Computed work function and density of states near the Fermi level for films with (010) faces

This table gathers work function and density of states near the Fermi level for 9 films with (010) faces. All of them came from vdW-DF2 calculations run in SIESTA. The structures used here had first been relaxed with PBEsol.

| crystal | crystal structure | film | work function (eV) | DOS within 0.2 eV of the Fermi level (states/eV per atom) |
|---|---|---|---|---|
| NiSi(010) | Pmmn | 9.8 Å | 4.86 | 0.360 |
| NiPdSi2(010) | Pmn2_1 | 10.7 Å | 4.76 | 0.340 |
| TiGe2(010) | Fddd | 8.5 Å | 4.46 | 0.581 |
| W3Mo2(010) | Fmmm | 4.5 Å | 4.36 | 0.906 |
| WMo2(010) | C2/m | 4.4 Å | 4.22 | 1.024 |
| CoNiSiGe(010) | Pmc2_1 | 17.5 Å | 4.20 | 0.356 |
| WMoO5(010) | Amm2 | 5.6 Å | 3.82 | 0.300 |
| HfTiGe2(010) | Amm2 | 7.6 Å | 3.78 | 0.766 |
| TiNbSi2(010) | Immm | 4.5 Å | 3.61 | 0.582 |

There was no obvious pattern connecting the work function to the density of states near the Fermi level in this set. Similar work functions did not mean similar densities of states near the Fermi level: WMoO5(010) and HfTiGe2(010) had 3.82 eV and 3.78 eV, but 0.300 states/eV per atom and 0.766 states/eV per atom. Among these crystals, NiSi(010) had the largest work function, at 4.86 eV, and TiNbSi2(010) the smallest, at 3.61 eV.